# Minimum direct gap and lattice parameter c in crystals of space group R-3m that contain oxygen

The following table contains the minimum direct gap and lattice parameter c of 6 crystals of space group R-3m that contain oxygen. None of the values are measured. They were obtained from calculations with r2SCAN+SOC in the unnamed code. The mean atomic mass is not a result of the calculations. It follows directly from the chemical formula.

```
crystal  minimum direct gap (eV)  mean atomic mass (u)   c (Å)
LiBiO2                       1.5                 61.98  15.697
CuScO2                       2.5                 35.12  17.031
GaCuO2                       2.1                 41.32  17.149
InCuO2                       1.1                 52.59  17.318
KBiO2                        1.7                 70.02  18.705
RbBiO2                       1.7                 81.61  19.582
```

As a rule, though not without exceptions, the crystals whose lattice parameter c is larger are also those whose mean atomic mass is higher. A case that does not fit is that of GaCuO2 and LiBiO2. The lattice parameter c is 17.149 Å for GaCuO2 and 15.697 Å for LiBiO2, and the mean atomic mass is 41.32 u and 61.98 u, so the crystal with the larger lattice parameter c here has the lower mean atomic mass. Among the crystals in the table, RbBiO2 has the largest lattice parameter c, at 19.582 Å, and LiBiO2 the smallest, at 15.697 Å.